# Calculated density of states near the Fermi level and formation energy of crystals that contain carbon

The table lists the density of states near the Fermi level and formation energy of 16 crystals that contain carbon, calculated with rVV10 in VASP. The mean atomic masses were derived from the formulas alone.

```
crystal             DOS within 0.2 eV of the Fermi level (states/eV per atom)  mean atomic mass (u)  formation energy (eV/atom)
GePb5C4 (P3m1)                                                           0.26                   116                       1.272
Sn2C3 (R-3m)                                                             0.25                    55                       1.054
Ge2C3 (R-3m)                                                             0.16                    36                       0.712
Si2C3 (R-3m)                                                             0.20                    18                       0.504
AlBTeC (P3m1)                                                            0.28                    44                       0.455
Nb2Si3Sn2C3 (P3m1)                                                       0.68                    54                       0.387
TaSi3Ge2C2 (P3m1)                                                        0.36                    54                       0.218
NbSi3Ge2C2 (P3m1)                                                        0.37                    43                       0.209
HfSi3Ge2C2 (P3m1)                                                        0.32                    54                       0.180
Si4Ge2PbC3 (P3m1)                                                        0.17                    50                       0.166
NaHgB2C2 (P-3m1)                                                         0.27                    45                       0.158
TiSi2SnC2 (P3m1)                                                         0.48                    41                       0.142
Si3GeSnC3 (P3m1)                                                         0.21                    39                       0.013
Ti3GeSnC3 (P3m1)                                                         0.58                    46                      -0.040
Ti4AlGeC2 (P-6m2)                                                        0.40                    39                      -0.738
Hf2CS2 (I4/mmm)                                                          0.12                    87                      -0.912
```

Across the table, the density of states near the Fermi level ranged from 0.12 states/eV per atom for Hf2CS2 to 0.68 states/eV per atom for Nb2Si3Sn2C3. No clear relation between the density of states near the Fermi level and the formation energy appeared in this table. The series Si2C3 0.20 states/eV per atom, Ge2C3 0.16 states/eV per atom, Sn2C3 0.25 states/eV per atom differed in one element only, taken down a group, yet the density of states near the Fermi level went up at some steps and down at others.